For 13 films that contain cadmium, the table gives the electron affinity and mean nearest-neighbour distance as calculated with r2SCAN in the unnamed plane-wave code.

| crystal | crystal structure | film | electron affinity (eV) | mean nearest-neighbour distance (Å) |
|---|---|---|---|---|
| K2ZnCdBi2(11-20) | P-6m2 | 7.2 Å | 3.378 | 2.97 |
| Zn4CdTe4Se(100) | Imm2 | 8.6 Å | 3.416 | 2.55 |
| Mg2Cd3Te3Se2(010) | Cm | 6.7 Å | 3.463 | 2.64 |
| ScInCdO4(11-20) | R3m | 5.2 Å | 3.727 | 2.04 |
| Be3CdSeS3(11-20) | R3m | 5.4 Å | 3.751 | 2.14 |
| GaCdSbSe(11-20) | R3m | 15.1 Å | 3.978 | 2.55 |
| Cd3SeS2(100) | Imm2 | 8.4 Å | 4.180 | 2.51 |
| CdSiBi2(110) | I-42d | 4.6 Å | 4.202 | 2.66 |
| Cd2SiO4(010) | Pbam | 9.7 Å | 4.236 | 1.91 |
| CdGeAs2(110) | I-42d | 4.2 Å | 4.383 | 2.41 |
| Cd2SeS(110) | P4/mmm | 5.5 Å | 4.410 | 2.68 |
| InCdAgSe3(010) | Cm | 10.7 Å | 4.441 | 2.58 |
| Cd3Cl2F4(111) | – | 10 Å, Cl at the surface | 5.013 | 2.37 |

In this table, the mean nearest-neighbour distance and the electron affinity show no clear relation.